This table gives calculated values of the mean nearest-neighbour distance, work function and surface energy for 12 films that contain aluminium. The calculations were carried out with PBEsol in GPAW.

| crystal | crystal structure | film | mean nearest-neighbour distance (Å) | work function (eV) | surface energy (J/m²) |
|---|---|---|---|---|---|
| NbAl6W(010) | C2/m | 7.7 Å | 2.65 | 4.5 | 2.0 |
| Al3NiCu(11-20) | P3m1 | 4.1 Å | 2.42 | 4.7 | 1.6 |
| YAl(110) | CsCl type | 15.1 Å | 3.07 | 3.4 | 1.2 |
| TaAl(110) | P4/mmm | 9.9 Å | 2.78 | 4.2 | 2.3 |
| Al5Ag(100) | C2/m | 14.0 Å | 2.82 | 4.1 | 1.0 |
| TiAl(001) | C2/m | 4.3 Å | 2.66 | 4.0 | 2.2 |
| TaAl2Pt(010) | Pmc2_1 | 11.3 Å | 2.65 | 4.1 | 2.5 |
| AlCoRu(001) | Cmcm | 10.6 Å | 2.42 | 4.8 | 2.1 |
| ScAlAg2(110) | Heusler | 9.2 Å | 2.78 | 4.1 | 1.4 |
| LiAl3(111) | Cu3Au type | 6.9 Å | 2.81 | 4.1 | 0.9 |
| Al2Cu(11-20) | CdI2 type | 5.7 Å | 2.47 | 4.5 | 1.2 |
| Li9Al4(001) | C2/m | 5.2 Å | 2.69 | 2.9 | 0.6 |

A larger work function usually goes together with a smaller mean nearest-neighbour distance in this table. The comparison of Al5Ag(100) with Li9Al4(001) runs against this pattern. Although Al5Ag(100) has a larger work function (4.1 eV versus 2.9 eV), its mean nearest-neighbour distance of 2.82 Å is larger than that of Li9Al4(001) (2.69 Å).